## Calculated bulk modulus and c-axis product of resistivity and mean free path for crystals that contain hafnium

The table below lists bulk modulus and c-axis product of resistivity and mean free path for 8 crystals that contain hafnium, all calculated with PBEsol in the unnamed plane-wave code.

| crystal | structure | bulk modulus (GPa) | c-axis product of resistivity and mean free path (×10⁻¹⁶ Ω m²) |
|---|---|---|---|
| ZrHfSiGe | P4/mmm | 123.01 | 37.47 |
| Hf2CO | R-3m | 224.60 | 28.70 |
| HfTiGe | P4/nmm | 122.45 | 27.11 |
| HfTiNbN3 | I4mm | 285.86 | 21.99 |
| HfNbSi2 | R-3m | 142.25 | 17.66 |
| HfTaVN3 | P-6 | 279.23 | 13.30 |
| HfNb2CN2 | P-3m1 | 297.87 | 8.38 |
| HfTi2N3 | P-3m1 | 284.52 | 8.16 |

In most cases a larger c-axis product of resistivity and mean free path goes along with a lower bulk modulus. Compare HfTiNbN3 with HfTaVN3: HfTiNbN3 has the larger c-axis product of resistivity and mean free path, 21.99 ×10⁻¹⁶ Ω m² against 13.30 ×10⁻¹⁶ Ω m², and still its bulk modulus is higher, 285.86 GPa against 279.23 GPa.